### Table of density and volume per atom for crystals of two elements

Using the unnamed code with LDA, density and volume per atom were computed for 13 crystals of two elements, and these values make up the table below. Mean atomic masses need no calculation of this kind, since they follow from the formula.

| crystal | structure | density (g/cm³) | volume per atom (Å³) | mean atomic mass (u) |
|---|---|---|---|---|
| CO2 | Ima2 | 2.73 | 8.9 | 15 |
| ZnO2 | Pa-3 | 5.84 | 9.2 | 32 |
| AlFe | CsCl type | 6.16 | 11.2 | 41 |
| AlCu3 | Pmmn | 7.83 | 11.5 | 54 |
| Ti8C5 | R-3m | 4.80 | 11.8 | 34 |
| ZnPd3 | Cu3Au type | 11.58 | 13.8 | 96 |
| TiRh | CsCl type | 8.87 | 14.1 | 75 |
| WS2 | P4/mmm | 7.96 | 17.2 | 83 |
| MoSb | rock salt | 9.09 | 19.9 | 109 |
| NaHg2 | P6/mmm | 10.71 | 21.9 | 141 |
| PdSn4 | Ccce | 8.43 | 22.9 | 116 |
| AgI | rock salt | 7.60 | 25.7 | 117 |
| In2Bi | P6/mmm | 9.00 | 27.0 | 146 |

Next, set mean atomic mass against density. On the whole, the crystals with a higher mean atomic mass are those with a higher density. AgI runs against this trend. Its mean atomic mass is higher than that of TiRh (117 u against 75 u), yet its density is lower (7.60 g/cm³ against 8.87 g/cm³).

Since density is mean atomic mass over volume per atom, the volume term decides here. The atoms of AgI occupy 25.7 Å³ each, those of TiRh only 14.1 Å³, so AgI is the less dense of the two despite its heavier atoms. In2Bi and ZnPd3 do not follow the tendency either. Here In2Bi has the higher mean atomic mass, at 146 u against 96 u for ZnPd3, while its density is lower, with 9.00 g/cm³ against 11.58 g/cm³. Although its atoms are heavier, In2Bi is the less dense of the two. The reason is that they take up more room: the volume per atom is 27.0 Å³ for In2Bi against 13.8 Å³ for ZnPd3, and density is the mean atomic mass divided by the volume per atom. At the top of the range stands ZnPd3, with a density of 11.58 g/cm³. At the bottom stands CO2, with 2.73 g/cm³.